The table lists the Fermi velocity and mean nearest-neighbour distance of 8 crystals that contain tin, calculated with SCAN in GPAW 26.7.0.

| crystal | structure | mean Fermi velocity (×10⁵ m/s) | mean nearest-neighbour distance (Å) |
|---|---|---|---|
| SnAs | rock salt | 15.040 | 2.871 |
| SnP | rock salt | 14.062 | 2.777 |
| SnSb | rock salt | 13.725 | 3.055 |
| Cu2AuSn | F-43m | 12.338 | 2.732 |
| MgSn | rock salt | 10.307 | 2.954 |
| MgCuSn | half-Heusler | 10.275 | 2.661 |
| Ni2CuSn | F-43m | 6.438 | 2.558 |
| GeSn | P-3m1 | 4.597 | 2.614 |

The Fermi velocity ranges from 4.597 ×10⁵ m/s for GeSn to 15.040 ×10⁵ m/s for SnAs. Where the mean nearest-neighbour distance is larger, the Fermi velocity is usually higher too.

The trend does not hold for SnSb compared with SnAs. With a mean nearest-neighbour distance of 3.055 Å against 2.871 Å, SnSb still has the lower Fermi velocity, 13.725 ×10⁵ m/s against 15.040 ×10⁵ m/s. SnP 14.062 ×10⁵ m/s, SnAs 15.040 ×10⁵ m/s, SnSb 13.725 ×10⁵ m/s: with one element moving down its group, the Fermi velocity goes up at some steps and down at others.